For 9 crystals that contain aluminium, formation energy, mean nearest-neighbour distance and degree of spin polarisation near the Fermi level were calculated with PBE using VASP. The results are tabulated below.

\begin{tabular}{lrrrr}
\hline
crystal & structure & formation energy (eV/atom) & mean nearest-neighbour distance (Å) & degree of spin polarisation (\%) \\
\hline
Al2CoCu2 & R3m & -0.003 & 2.51 & 38 \\
Mn3AlN & Pm-3m & -0.394 & 2.04 & 26 \\
AlCoCu2 & P4/mmm & 0.001 & 2.51 & 57 \\
Al3CoNiIr & P3m1 & -0.709 & 2.51 & 4 \\
Gd3AlB & Pm-3m & -0.123 & 2.73 & 61 \\
Al2Co & P-3m1 & -0.027 & 2.57 & 47 \\
Gd2AlCo2As & P4mm & -0.618 & 2.60 & 15 \\
MnAlAu2 & Heusler & -0.264 & 2.77 & 28 \\
Gd3AlC & Pm-3m & -0.374 & 2.67 & 14 \\
\hline
\end{tabular}

Crystals with a higher formation energy mostly have a higher degree of spin polarisation near the Fermi level. Al2CoCu2 departs from this. Its formation energy is higher than that of Gd3AlB (-0.003 eV/atom against -0.123 eV/atom), yet its degree of spin polarisation near the Fermi level is lower (38 % against 61 %). The highest degree of spin polarisation near the Fermi level is found for Gd3AlB and the lowest degree of spin polarisation near the Fermi level for Al3CoNiIr, at 61 % and 4 %.